### Elastic constant C12, minimum direct gap and Young's modulus across a set of crystals that contain selenium

The table lists elastic constant C12, minimum direct gap and Young's modulus for 6 crystals that contain selenium, all calculated with PBE+D3(BJ) in Quantum ESPRESSO.

| crystal | structure | C12 (GPa) | minimum direct gap (eV) | Young's modulus (GPa) |
|---|---|---|---|---|
| Sn3Se4S2 | R3 | 30 | 0.854 | 52.41 |
| Al4SeS3 | P3m1 | 28 | 2.373 | 50.78 |
| AlGaSeS | P3m1 | 27 | 1.653 | 50.25 |
| In4SeS3 | P3m1 | 23 | 0.647 | 39.58 |
| HgSe | P3_221 | 13 | 0.727 | 36.77 |
| Cs2HgSe | Heusler | 12 | 1.924 | 20.27 |

With 30 GPa, Sn3Se4S2 has the highest elastic constant C12 in the table, while Cs2HgSe has the lowest, 12 GPa. Every crystal keeps its place whether the table is sorted by Young's modulus or by elastic constant C12.